Calculated maximum zone-centre phonon frequency without LO shift, transverse speed of sound, minimum optical phonon frequency and mean nearest-neighbour distance for crystals that contain nickel

This table gives the maximum zone-centre phonon frequency without LO shift, transverse speed of sound, minimum optical phonon frequency and mean nearest-neighbour distance of 11 crystals that contain nickel. The values are results of calculations with SevenNet-l3i5 in SevenNet 0.13.0.

| crystal | max. phonon at Γ, no LO shift (cm⁻¹) | transverse speed of sound (km/s) | min. optical phonon at Γ (cm⁻¹) | mean nearest-neighbour distance (Å) |
|---|---|---|---|---|
| Mg3CdNi2Te6 (Pm) | 268.7 | 1.544 | 27 | 2.65 |
| Al4CoNiPt2 (Pm) | 347.8 | 2.291 | 84 | 2.45 |
| In2Ni3Bi2 (C2/m) | 195.1 | 1.586 | 64 | 2.68 |
| Ni2IrSi6 (I4/mmm) | 357.9 | 1.983 | 83 | 2.37 |
| Co2NiRh (P3m1) | 317.2 | 2.818 | 83 | 2.47 |
| Ni2Cu3 (C2/m) | 260.2 | 2.483 | 126 | 2.50 |
| Fe2CoNi (Pmmm) | 228.3 | 2.873 | 90 | 2.42 |
| Co2NiPd3Si3 (Pm) | 424.1 | 2.494 | 70 | 2.31 |
| Zr2ZnNiGe2 (Immm) | 268.6 | 2.524 | 92 | 2.61 |
| Al3NiPtRh (P4mm) | 357.6 | 1.822 | 56 | 2.56 |
| Co2NiSn (P4/mmm) | 247.1 | 2.545 | 117 | 2.63 |

Of all entries, Fe2CoNi has the highest transverse speed of sound (2.873 km/s). At the other end stands Mg3CdNi2Te6, with 1.544 km/s. On the whole, the minimum optical phonon frequency is higher where the transverse speed of sound is higher. This is a tendency, not a law. Co2NiRh is an exception. Its transverse speed of sound is higher than that of Ni2Cu3 (2.818 km/s against 2.483 km/s). Yet its minimum optical phonon frequency, 83 cm⁻¹, is lower than that of Ni2Cu3, 126 cm⁻¹. The same holds for Fe2CoNi and Co2NiSn. The transverse speed of sound of Fe2CoNi is 2.873 km/s, and that of Co2NiSn is 2.545 km/s. Thus Fe2CoNi has the higher transverse speed of sound. Its minimum optical phonon frequency of 90 cm⁻¹ is nevertheless lower than the 117 cm⁻¹ of Co2NiSn. A similar transverse speed of sound does not imply a similar minimum optical phonon frequency. For Ni2Cu3 the values are 2.483 km/s and 126 cm⁻¹. For Co2NiPd3Si3 they are 2.494 km/s and 70 cm⁻¹. The 5 crystals that contain cobalt have a mean transverse speed of sound of 2.604 km/s. For the others, the mean is 1.990 km/s.